# Calculated elastic constant C33, volume per atom, band gap and density of crystals of space group P4/mmm

The table lists elastic constant C33, volume per atom, band gap and density for 8 crystals of space group P4/mmm, calculated with SCAN in VASP.

```
crystal     C33 (GPa)  volume per atom (Å³)  band gap (eV)  density (g/cm³)
CaZrAl2O6      427.55                 9.679           2.16              4.8
SrZrAl2O6      403.51                 9.966           2.13              5.5
MgZrAl2O6      396.86                 9.441           2.34              4.7
ZrAl2PbO6      374.22                10.069           2.16              7.4
YAlN2          354.68                12.051           0.85              5.0
Ba2ZrSnO6      322.44                14.470           2.96              6.7
Ba2ZrPbO6      275.32                15.235           0.76              7.3
SnPb3Te3Se     119.82                32.372           0.00              7.7
```

- A higher elastic constant C33 mostly goes with a smaller volume per atom.
- An exception: CaZrAl2O6 has the higher elastic constant C33 (427.55 GPa against 396.86 GPa for MgZrAl2O6) but a larger volume per atom (9.679 Å³ against 9.441 Å³).
- The elastic constant C33 is not monotonic down the group (MgZrAl2O6 396.86 GPa, CaZrAl2O6 427.55 GPa, SrZrAl2O6 403.51 GPa).

Such calculations do not establish that each crystal can be made, and some of them exist only on paper.